This table gives calculated outward shift of the neighbours and maximum gap near the Fermi level for 12 point defects in crystals that contain germanium. All values come from PBEsol calculations that we run in GPAW 26.7.0.

| crystal | crystal structure | defect | mean outward shift of neighbours (Å) | max. gap near the Fermi level (eV) |
|---|---|---|---|---|
| SiGe3Sn2N8 | Pm | Ge vacancy (site 3 of 3), cell of 27 atoms | 0.00 | 0.205 |
| Si7Ge | Cm | Ge vacancy, cell of 31 atoms | 0.15 | 0.237 |
| ZnGeP2 | I-42d | P-on-Ge antisite, cell of 32 atoms | −0.06 | 0.732 |
| GeBiSbTe4 | – | Ge-on-Te antisite (next to 3 Bi and 3 Sb), sheet, cell of 28 atoms | −0.19 | 0.368 |
| Si5Ge | C2/m | Ge vacancy, cell of 23 atoms | 0.15 | 0.397 |
| SiGe2 | C2/m | Ge-on-Si antisite (next to 2 Ge and 2 Si), cell of 36 atoms | 0.04 | 0.265 |
| SiGeO4 | P2_1 | Si-on-Ge antisite, cell of 24 atoms | −0.13 | 4.230 |
| SiGe | Pmma | Si-on-Ge antisite, −1.2% biaxial strain in the (100) plane, cell of 32 atoms | −0.04 | 0.269 |
| GeTe | R3m | Te vacancy, +1% biaxial strain in the (0001) plane, cell of 31 atoms | −0.20 | 0.320 |
| Si4Ge | R3m | Si-on-Ge antisite (site 2 of 2), cell of 40 atoms | −0.03 | 0.428 |
| GeC | P6_3mc | Ge vacancy (site 1 of 2), −2% biaxial strain in the (0001) plane, cell of 31 atoms | 0.14 | 1.047 |
| BaSrZrGeO6 | F-43m | Sr vacancy, cell of 39 atoms | 0.10 | 4.051 |

Sorting the crystals by maximum gap near the Fermi level does not bring the outward shift of the neighbours into any clear order.